We calculated volume per atom and degree of spin polarisation near the Fermi level for 7 crystals that contain aluminium. The method was PBEsol, and the program was VASP.

```
crystal     structure  volume per atom (Å³)  degree of spin polarisation (%)
TiAl2BiO6      P4/mmm                 9.935                             99.8
AlRuN2          P-4m2                10.789                             57.9
AlCoAg2          P3m1                14.572                             38.4
AlCo2Ru       Heusler                12.016                             23.3
Al4CoNi3        Im-3m                11.636                             18.3
Al5Ni2AgRu       Pmm2                15.827                             11.7
Al3CoAgPt        P4mm                13.841                              0.4
```

On the whole, the volume per atom drops as the degree of spin polarisation near the Fermi level rises. AlCoAg2 and Al4CoNi3 go against the tendency. The degree of spin polarisation near the Fermi level is higher for AlCoAg2, at 38.4 % against 18.3 %. Its volume per atom is still larger, at 14.572 Å³ against 11.636 Å³. The largest volume per atom belongs to Al5Ni2AgRu. The smallest belongs to TiAl2BiO6.